## Calculated longitudinal speed of sound, mean nearest-neighbour distance and transverse speed of sound of crystals that contain indium

The table lists longitudinal speed of sound, mean nearest-neighbour distance and transverse speed of sound for 10 crystals that contain indium. All values were obtained from PET-OMat-S+D3(BJ) calculations in UPET. No conclusion on whether these crystals can be made follows from the calculations, and some have never been made.

| crystal | structure | longitudinal speed of sound (km/s) | mean nearest-neighbour distance (Å) | transverse speed of sound (km/s) |
|---|---|---|---|---|
| Sc7InN8 | P2/m | 8.95 | 2.231 | 5.4 |
| InBN2 | P-4m2 | 7.44 | 1.781 | 4.1 |
| YScIn2N4 | P4mm | 6.76 | 2.260 | 4.0 |
| Al5InP6 | C222 | 7.04 | 2.375 | 3.9 |
| Al2Ga5InP8 | Cm | 6.07 | 2.366 | 3.4 |
| AlGa2In3N6 | P3m1 | 6.30 | 1.998 | 3.4 |
| AlGaIn2S6 | R3 | 5.19 | 2.418 | 2.5 |
| YInN2 | P-4m2 | 5.25 | 2.213 | 2.3 |
| GaIn2SbAs2 | Cm | 3.94 | 2.568 | 2.2 |
| In4Sb3P | P-43m | 3.67 | 2.691 | 1.9 |

A larger mean nearest-neighbour distance mostly goes with a lower longitudinal speed of sound, though not in every case. For Al5InP6 and YInN2, the trend is reversed: 2.375 Å against 2.213 Å in mean nearest-neighbour distance, but 7.04 km/s against 5.25 km/s in longitudinal speed of sound, so the longitudinal speed of sound of Al5InP6 is higher. Among all entries, In4Sb3P has the largest mean nearest-neighbour distance at 2.691 Å, while InBN2 has the smallest at 1.781 Å. Sc7InN8 and YInN2 have nearly equal mean nearest-neighbour distances (2.231 Å and 2.213 Å) but clearly different longitudinal speeds of sound (8.95 km/s and 5.25 km/s).